## Exercise: comparing minimum direct gap, ionisation energy, electron affinity and mean nearest-neighbour distance across films with (11-20) faces that contain tellurium

Using HSE06 as implemented in the unnamed plane-wave code, the minimum direct gap, ionisation energy, electron affinity and mean nearest-neighbour distance were calculated for 9 films with (11-20) faces that contain tellurium. The results are shown below.

```
crystal             crystal structure    film  minimum direct gap (eV)  ionisation energy (eV)  electron affinity (eV)  mean nearest-neighbour distance (Å)
Sc6TeO12(11-20)                   R-3   9.2 Å                      4.7                    6.21                   1.546                                1.958
GaBiTeO6(11-20)                  P312  10.4 Å                      3.7                    7.83                   4.253                                1.926
Zn4CdTeSe4(11-20)                 R3m   4.1 Å                      3.2                    6.33                   3.099                                2.429
Zn2BeTeSe2(11-20)                P3m1   8.0 Å                      3.0                    6.18                   3.181                                2.332
Mg2CdHgTe4(11-20)                P3m1   6.9 Å                      2.6                    5.93                   3.379                                2.757
Zn2Cd3Te3S2(11-20)                R3m   6.4 Å                      2.5                    5.97                   3.503                                2.535
ZnInAsTe(11-20)                   R3m   6.4 Å                      1.4                    5.49                   4.083                                2.536
ZnTe(11-20)                    P6_422  11.4 Å                      1.2                    5.28                   4.087                                2.628
Pb5Te3Se2(11-20)                 R-3m   6.7 Å                      0.8                    4.69                   4.145                                2.894
```

The ionisation energy ranges from 4.69 eV for Pb5Te3Se2(11-20) up to 7.83 eV for GaBiTeO6(11-20). If we order the crystals by ionisation energy, the minimum direct gap mostly increases along the list as well. A case that runs against it is GaBiTeO6(11-20), whose ionisation energy of 7.83 eV exceeds the 6.21 eV of Sc6TeO12(11-20), while its minimum direct gap of 3.7 eV is smaller than the value for Sc6TeO12(11-20), 4.7 eV. Compare Sc6TeO12(11-20) with Zn2BeTeSe2(11-20). Their ionisation energies are almost equal, 6.21 eV and 6.18 eV, while their minimum direct gaps differ clearly: 4.7 eV against 3.0 eV.